The table gives calculated values for 6 films with (001) faces. It shows the electron affinity, mean nearest-neighbour distance, ionisation energy and minimum direct gap. We used r2SCAN in VASP for all of them.

<table>
<tr><th>crystal</th><th>crystal structure</th><th>film</th><th>electron affinity (eV)</th><th>mean nearest-neighbour distance (Å)</th><th>ionisation energy (eV)</th><th>minimum direct gap (eV)</th></tr>
<tr><td>SnS2(001)</td><td>Fd-3m</td><td>10.4 Å</td><td>5.0</td><td>2.525</td><td>6.208</td><td>1.23</td></tr>
<tr><td>InCl(001)</td><td>Cmcm</td><td>13.4 Å</td><td>3.2</td><td>2.807</td><td>5.159</td><td>2.00</td></tr>
<tr><td>In2AsP(001)</td><td>P2_13</td><td>3.7 Å</td><td>3.6</td><td>2.520</td><td>5.618</td><td>2.25</td></tr>
<tr><td>ZnF2(001)</td><td>rutile</td><td>7.8 Å</td><td>3.5</td><td>1.940</td><td>7.696</td><td>4.28</td></tr>
<tr><td>CaSO4(001)</td><td>Cmcm</td><td>10.5 Å</td><td>1.2</td><td>1.616</td><td>7.475</td><td>6.92</td></tr>
<tr><td>NaBF4(001)</td><td>Cmcm</td><td>13.8 Å</td><td>0.9</td><td>1.548</td><td>9.769</td><td>9.18</td></tr>
</table>

The mean nearest-neighbour distance is largest for InCl(001), at 2.807 Å. It is smallest for NaBF4(001), at 1.548 Å. In most cases, a larger mean nearest-neighbour distance goes with a smaller minimum direct gap. There may be exceptions. The trend does not hold for InCl(001) and SnS2(001). InCl(001) has a mean nearest-neighbour distance of 2.807 Å and SnS2(001) one of 2.525 Å. Still, the minimum direct gap of InCl(001) is larger: 2.00 eV against 1.23 eV.